**Log entry: maximum atomic spin moment and gap between filled and empty levels of point defects in crystals that contain yttrium**

This entry collects 11 point defects in crystals that contain yttrium. For each one I list the maximum atomic spin moment and gap between filled and empty levels, calculated in GPAW 26.7.0 at the HSE06@PBE level. The crystal structures had been relaxed with PBE before these calculations.

```
crystal,crystal structure,defect,max. spin moment of an atom (μB),gap between filled and empty levels (eV)
LuYAl2O6,Imm2,"Zr-doped, cell of 40 atoms",0.556,1.441
YTaO4,P2/c,12.5% N,0.227,1.462
Y2O3,P-3m1,"N-doped, +1% biaxial strain in the (0001) plane, cell of 30 atoms",0.261,1.615
Y2TaNbO8,C2,12.5% N,0.246,1.682
LuYSi2O7,C2,14.3% N,0.265,2.260
NaYF4,R-3m,6.25% O,0.467,3.391
LaYTa2O8,P2,"W-doped, cell of 24 atoms",0.627,1.718
YNbO4,P2/c,"H-doped, cell of 24 atoms",0.419,1.046
LaYO3,Cm,"H interstitial, cell of 31 atoms",0.050,0.803
Y3TaO7,Cmcm,16.7% Zr,0.492,1.110
LaYNb2O8,C2,"La-on-Nb antisite (site 2 of 2), cell of 24 atoms",0.292,1.849
```

Sorting by the gap between filled and empty levels does not bring the maximum atomic spin moment into any recognisable order.